**Results for crystals of two elements: minimum direct gaps**

Using GPAW 26.7.0 with rSCAN, I calculated the minimum direct gaps of 9 crystals of two elements, as listed below. I used structures that had been relaxed beforehand with r2SCAN. The mean atomic mass was not a result of the calculations but followed from the formula.

```
crystal               minimum direct gap (eV)  mean atomic mass (u)
LiO (P6_3/mmc)                           2.73                  11.5
Ca2Ge (antifluorite)                     0.78                  50.9
GeC5 (P3m1)                              2.90                  22.1
SnS2 (Fd-3m)                             1.60                  60.9
ZnF2 (fluorite)                          4.90                  34.5
SnC (zinc blende)                        1.00                  65.4
Si7Ge (Pm)                               0.59                  33.7
HfO2 (P4_2/nmc)                          5.36                  70.2
InN (rock salt)                          1.23                  64.4
```

Plotting the mean atomic mass against the minimum direct gap for these crystals gave no clear pattern. Of all the crystals in the table, HfO2 came out with the largest minimum direct gap, 5.36 eV, while Si7Ge came out with the smallest minimum direct gap, 0.59 eV.